# Numerical results for crystals that contain chlorine: maximum atomic spin moments

For 9 crystals that contain chlorine, the maximum atomic spin moments were calculated with PBE+D3(BJ), using the unnamed plane-wave code, and are listed below. The mean atomic mass is taken from the formula, not calculated.

```
crystal,structure,mean atomic mass (u),max. spin moment of an atom (μB)
VBrCl,Cm,55.4,2.324
Ti2Br3Cl3,R3,55.2,0.771
VAsCl,Amm2,53.8,1.296
CuCl2,CdI2 type,44.8,0.526
CuCl2,C2/m,44.8,0.516
NiCl2,R-3m,43.2,1.472
ScVCl6,P-31m,38.6,1.627
TiCl3,R-3,38.6,0.757
VClO,Pmmn,34.1,1.492
```

In this set, the maximum atomic spin moment does not follow the mean atomic mass in any clear way.